**Calculated bulk modulus and density for crystals of space group F-43m**

The table below gives the bulk modulus and density of 8 crystals of space group F-43m, calculated with PBEsol in VASP.

| crystal | bulk modulus (GPa) | density (g/cm³) |
|---|---|---|
| Au4PbBi | 114.34 | 15.913 |
| LuZnInNi | 103.38 | 10.193 |
| MnCoRhGe | 218.96 | 9.611 |
| Li2GaPt | 92.71 | 8.633 |
| BaSrScTaO6 | 164.28 | 6.707 |
| LiMgCdPd | 75.61 | 6.286 |
| SrCaOsH6 | 58.14 | 5.381 |
| NaMg4Sc | 34.44 | 1.852 |

Crystals with a higher density tend, on the whole, to have a higher bulk modulus as well. An exception is Au4PbBi compared with MnCoRhGe: although the density of Au4PbBi is higher (15.913 g/cm³ against 9.611 g/cm³), its bulk modulus is lower (114.34 GPa against 218.96 GPa). Of the crystals listed, Au4PbBi has the highest density, at 15.913 g/cm³, and NaMg4Sc the lowest density, at 1.852 g/cm³.